The table below lists the density and volume per atom of 15 crystals with the rock-salt structure, calculated with r2SCAN+D3(BJ) in VASP. The column with the mean atomic mass needs no calculation, since the formula fixes it.

| crystal | density (g/cm³) | mean atomic mass (u) | volume per atom (Å³) |
|---|---|---|---|
| MgO | 3.68 | 20.2 | 9.09 |
| LaP | 5.13 | 84.9 | 27.50 |
| CaO | 3.39 | 28.0 | 13.72 |
| BaO | 6.05 | 76.7 | 21.05 |
| GdAs | 7.70 | 116.1 | 25.04 |
| HBr | 4.74 | 40.5 | 14.17 |
| LaO | 7.65 | 77.5 | 16.82 |
| LiCl | 2.21 | 21.2 | 15.94 |
| LiC | 1.67 | 9.5 | 9.41 |
| CsBr | 3.69 | 106.4 | 47.82 |
| SrO | 5.04 | 51.8 | 17.07 |
| BaTe | 5.08 | 132.5 | 43.26 |
| InN | 8.53 | 64.4 | 12.54 |
| CuI | 6.97 | 95.2 | 22.67 |
| BaS | 4.31 | 84.7 | 32.64 |

As a rule, the mean atomic mass tends to be higher where the volume per atom is larger. An example that does not fit is LiCl, whose volume per atom (15.94 Å³) is larger than that of InN (12.54 Å³), although its mean atomic mass (21.2 u) is lower than that of InN (64.4 u).